# Computed volume per atom, minimum optical phonon frequency and maximum zone-centre phonon frequency without LO shift for crystals of two elements

All entries in the table come from AM05 calculations in SIESTA 5.4.2 and give the volume per atom, minimum optical phonon frequency and maximum zone-centre phonon frequency without LO shift of 8 crystals of two elements.

```
crystal,volume per atom (Å³),min. optical phonon at Γ (cm⁻¹),"max. phonon at Γ, no LO shift (cm⁻¹)"
Al2Ru (Fddd),13.729,134.88,482.45
AlAs (Pa-3),21.296,83.42,348.54
Ca3In2 (P4/mbm),30.968,60.88,189.86
GaAs (wurtzite),23.201,55.77,267.35
SrAl4 (I4/mmm),21.675,73.27,383.06
AlAs (wurtzite),23.330,69.73,357.09
In2O (Pn-3m),21.979,-89.98,319.12
WC (WC type),10.301,601.42,630.69
```

Crystals with a higher maximum zone-centre phonon frequency without LO shift tend to have a smaller volume per atom. The trend does not hold for AlAs (wurtzite) and In2O, among others: AlAs (wurtzite) has the higher maximum zone-centre phonon frequency without LO shift of the two (357.09 cm⁻¹ against 319.12 cm⁻¹) but a larger volume per atom (23.330 Å³ against 21.979 Å³). The largest volume per atom in the table belongs to Ca3In2 (30.968 Å³), the smallest volume per atom to WC (10.301 Å³). A negative frequency in the table marks an imaginary phonon mode. Where one appears, the structure is not stable in this form.